### Point defects in crystals that contain zinc: maximum gap near the Fermi level, change in volume per atom, maximum atomic spin moment and distance to the site's neighbours

The table below gives maximum gap near the Fermi level, change in volume per atom, maximum atomic spin moment and distance to the site's neighbours for 13 point defects in crystals that contain zinc, calculated with PBE using the unnamed code.

\begin{tabular}{lrrrrrr}
\hline
crystal & crystal structure & defect & max. gap near the Fermi level (eV) & change in volume (\%) & max. spin moment of an atom (μB) & mean distance to neighbours (Å) \\
\hline
Sc2ZnGeO6 & R3 & 4.17\% F & 1.97 & 0.62 & 0.1 & 2.3151 \\
ZrZnF6 & Fm-3m & 16.7\% O & 5.11 & 1.52 & 0.7 & 2.0242 \\
MgZnSn4O10 & Amm2 & In-doped, cell of 48 atoms & 1.20 & 0.33 & 0.1 & 2.1894 \\
MgZn3O4 & I222 & N-doped, −1.5\% biaxial strain in the (100) plane, cell of 32 atoms & 0.87 & 0.12 & 0.4 & 1.9801 \\
ZnO & wurtzite & N-doped, cell of 36 atoms & 0.57 & -0.09 & 0.3 & 1.9551 \\
V2ZnO6 & C2 & Hf-doped, cell of 36 atoms & 2.40 & 2.88 & 0.3 & 1.9427 \\
Mg4ZnO5 & R-3m & N-doped, cell of 40 atoms & 2.51 & 0.36 & 0.4 & 2.1372 \\
Mg3Zn2O5 & R-3m & N-doped, cell of 40 atoms & 1.95 & 0.35 & 0.4 & 2.1414 \\
NbVZnCdO7 & P1 & Bi-doped, cell of 44 atoms & 2.51 & 1.17 & 0.3 & 2.3652 \\
ZnCdGeSnO6 & R3 & Al-doped, cell of 40 atoms & 1.60 & -4.82 & 0.1 & 1.9516 \\
MgZn2O3 & Cmc2\_1 & 8.33\% N & 1.07 & 0.28 & 0.4 & 1.9959 \\
KZnF3 & cubic perovskite & Ag-doped, cell of 40 atoms & 2.82 & 2.93 & 0.5 & 2.2164 \\
MgZnO2 & P-4m2 & Cu-doped, cell of 32 atoms & 1.07 & -0.10 & 0.6 & 2.0143 \\
\hline
\end{tabular}

Across the table, a larger change in volume per atom tends to go with a larger maximum gap near the Fermi level. N-doped MgZn3O4 and Al-doped ZnCdGeSnO6 go against this tendency. N-doped MgZn3O4 has the larger change in volume per atom of the two (0.12 % against -4.82 %), yet its maximum gap near the Fermi level (0.87 eV) is smaller than that of Al-doped ZnCdGeSnO6 (1.60 eV). Of the crystals listed, ZrZnF6 with 16.7% O has the largest maximum gap near the Fermi level (5.11 eV) and N-doped ZnO the smallest (0.57 eV).